Below are 12 films that contain germanium with their ionisation energy, minimum direct gap and electron affinity. The values were calculated with HSE06, using VASP. The structures used here were relaxed beforehand with PBEsol.

```
crystal           crystal structure                    film  ionisation energy (eV)  minimum direct gap (eV)  electron affinity (eV)
Ge3Sn3Se4O8(001)                  –  8 Å, Se at the surface                   5.900                     1.04                     5.1
Ge3SnTe4(010)                    Cm                  10.6 Å                   4.809                     0.85                     4.1
Ge2SnSe3(11-20)                P3m1                   6.0 Å                   4.752                     1.07                     4.0
GeS(11-20)                      R3m                  22.6 Å                   4.838                     0.99                     3.9
Ge3TeSeS(11-20)                P3m1                   7.9 Å                   4.994                     1.25                     3.9
GeSnSb2Te5(010)                  Cm                  12.2 Å                   4.824                     0.99                     3.9
ZrPtGe(110)            half-Heusler                   8.7 Å                   4.144                     0.35                     3.8
Sc2GeS4(100)                  I-4m2                   7.8 Å                   4.971                     1.73                     3.6
Si3Ge2(100)                    C2/m         9.8 Å, H-capped                   4.921                     1.65                     3.3
Ge3Sn(10-10)                  P-3m1         3.6 Å, H-capped                   5.158                     1.91                     3.2
SiGe(100)                     I-4m2         7.9 Å, H-capped                   4.981                     1.84                     3.1
Si3Ge(11-20)                   P3m1         3.9 Å, H-capped                   6.061                     3.97                     2.3
```

As a tendency, a higher ionisation energy goes with a larger minimum direct gap. Ge3Sn3Se4O8(001) and Sc2GeS4(100) go against this. The ionisation energy of Ge3Sn3Se4O8(001) is higher (5.900 eV against 4.971 eV), but its minimum direct gap is smaller (1.04 eV against 1.73 eV). GeS(11-20) is another exception. Its ionisation energy is higher than that of Ge2SnSe3(11-20) (4.838 eV against 4.752 eV), yet its minimum direct gap is smaller (0.99 eV against 1.07 eV). Si3Ge(11-20) has the highest ionisation energy in the table (6.061 eV). The lowest ionisation energy belongs to ZrPtGe(110) (4.144 eV).